# Data set of mean nearest-neighbour distance and formation energy for crystals of space group R3m

For 10 crystals of space group R3m, the table reports the mean nearest-neighbour distance and formation energy. These are calculated values: MACE was used with MACE-MPA-0+D3(BJ) throughout.

```
crystal    mean nearest-neighbour distance (Å)  formation energy (eV/atom)
In2PN                                     2.30                      0.0346
BiSb3Te5S                                 2.99                     −0.1890
Al2Ga3As5                                 2.45                     −0.3627
WTeS                                      2.53                     −0.4444
In4TeSe2S                                 2.68                     −0.4460
ScAgPt3O8                                 2.06                     −1.1221
Zn3AlInO6                                 1.99                     −1.7780
CaSnO3                                    2.09                     −2.3727
Ca3AsPO8                                  1.78                     −2.8059
MgScGaO4                                  1.98                     −2.9100
```

In most cases, a crystal whose mean nearest-neighbour distance is larger also has a formation energy that is higher, although there are exceptions. In4TeSe2S and In2PN go against this tendency. The mean nearest-neighbour distance of In4TeSe2S (2.68 Å) is larger than that of In2PN (2.30 Å), yet its formation energy (−0.4460 eV/atom) is lower than the formation energy of In2PN (0.0346 eV/atom). With a mean nearest-neighbour distance of 2.06 Å for ScAgPt3O8 and 2.09 Å for CaSnO3, the two are close in this respect. Their formation energy, however, differs clearly, at −1.1221 eV/atom against −2.3727 eV/atom. The largest mean nearest-neighbour distance in the table belongs to BiSb3Te5S, at 2.99 Å. The smallest belongs to Ca3AsPO8, at 1.78 Å.